### Calculated Young's modulus, mean nearest-neighbour distance and elastic constant C33 for crystals of space group P3m1

Here we look at 7 crystals of space group P3m1. For each one the table gives Young's modulus, mean nearest-neighbour distance and elastic constant C33, calculated with r2SCAN using the unnamed code.

| crystal | Young's modulus (GPa) | mean nearest-neighbour distance (Å) | C33 (GPa) |
|---|---|---|---|
| Al3AsPN | 118 | 2.157 | 233.24 |
| AlCuAg2 | 97 | 2.641 | 194.75 |
| Zn3TeSeS | 75 | 2.441 | 120.50 |
| Y3Sc2InSb6 | 79 | 3.014 | 98.20 |
| CdHg2S3 | 43 | 2.557 | 89.91 |
| Cd5HgSe3S3 | 43 | 2.590 | 87.44 |
| Hg3TeSeS | 37 | 2.667 | 77.78 |

Sorting the rows by Young's modulus reveals a pattern. Crystals whose Young's modulus is higher tend to have an elastic constant C33 that is higher, though not in every case. Y3Sc2InSb6 and Zn3TeSeS go against this tendency. Y3Sc2InSb6 has the higher Young's modulus of the two (79 GPa and 75 GPa), but its elastic constant C33 of 98.20 GPa is lower than that of Zn3TeSeS, which is 120.50 GPa. The highest Young's modulus in this set belongs to Al3AsPN, and the lowest Young's modulus belongs to Hg3TeSeS. Their values are 118 GPa and 37 GPa. Of the crystals in the table, 3 contain mercury. These have a mean Young's modulus of 41 GPa. The other crystals have a mean of 92 GPa.